The following table holds the volume per atom, formation energy and maximum atomic spin moment of 9 crystals that contain oxygen. The values come from calculations in VASP with PBE+U. The column of mean atomic mass is derived from the formula alone.

| crystal | volume per atom (Å³) | formation energy (eV/atom) | mean atomic mass (u) | max. spin moment of an atom (μB) |
|---|---|---|---|---|
| TaNbFe2O8 (Imm2) | 11.5 | -2.564 | 43 | 4.3 |
| Cs2RbMnO3 (P2_12_12_1) | 26.8 | -1.609 | 65 | 3.7 |
| CaCrSiO5 (C2/c) | 11.5 | -2.917 | 25 | 2.2 |
| KVSn3O8 (Cm) | 13.9 | -2.193 | 44 | 1.9 |
| KVTeO4 (P6_3) | 19.0 | -1.858 | 40 | 1.9 |
| Nb2Ni3O8 (C2/c) | 11.3 | -2.196 | 38 | 1.8 |
| CaTi4Ni3O12 (Im-3) | 10.5 | -2.785 | 30 | 1.8 |
| V2CdAg2O7 (P-42_1m) | 17.0 | -1.641 | 45 | 0.0 |
| V2AlInO8 (P-3m1) | 13.0 | -2.420 | 31 | 0.0 |

The formation energy is highest for Cs2RbMnO3, at -1.609 eV/atom, and lowest for CaCrSiO5, at -2.917 eV/atom. In most cases, a higher formation energy goes with a higher mean atomic mass. The tendency does not hold for Nb2Ni3O8 compared with TaNbFe2O8. Although the formation energy of Nb2Ni3O8 is higher, at -2.196 eV/atom against -2.564 eV/atom, its mean atomic mass of 38 u is lower than the 43 u of TaNbFe2O8. Cs2RbMnO3 and V2CdAg2O7 have nearly the same formation energy (-1.609 eV/atom and -1.641 eV/atom) but clearly different mean atomic masses (65 u and 45 u). Whether each of these crystals can be made is not settled by such calculations, and some of them exist only on paper.